This entry collects band gap and electron affinity of 14 films that contain germanium. We calculated everything with r2SCAN, using VASP 6.6.1. Structures come from an earlier relaxation with PBEsol.

```
crystal,crystal structure,film,band gap (eV),electron affinity (eV)
SiGeSn(100),C2/m,"18.6 Å, H-capped",0.508,3.96
GePb2C(11-20),R3m,4.0 Å,0.594,3.98
Mg6SiGe2(001),Immm,13.5 Å,0.621,3.41
CdCu2GeSe4(100),I-42m,11.5 Å,0.959,4.87
Ge2Sn(11-20),P-3m1,"8.4 Å, H-capped",1.064,3.58
GeSn(11-20),R-3m,"6.5 Å, H-capped",1.113,3.70
MgGeN2(11-20),P3m1,9.6 Å,1.141,3.87
SiGeN2O(010),Cm,4.5 Å,1.160,5.38
GeSnTeS(11-20),R3m,4.2 Å,1.246,3.78
GeSb2Se4(11-20),R-3m,3.8 Å,1.481,3.95
TiGeO4(001),P-42_1m,17.6 Å,1.983,4.03
GeO2(100),rutile,11.1 Å,2.716,6.13
MgGeO3(10-11),R-3,8.2 Å,2.897,3.26
SiGeO4(110),I4_1md,8.6 Å,3.603,5.36
```

GeO2(100) comes out with the largest electron affinity, 6.13 eV. The smallest electron affinity belongs to MgGeO3(10-11), at 3.26 eV. In this table, band gap and electron affinity don't show any clear relation. For MgGeN2(11-20) and SiGeN2O(010) the band gap is close, 1.141 eV against 1.160 eV. The electron affinity is not: 3.87 eV against 5.38 eV. The 5 crystals that contain oxygen have a mean electron affinity of 4.83 eV. For the others the mean is 3.90 eV.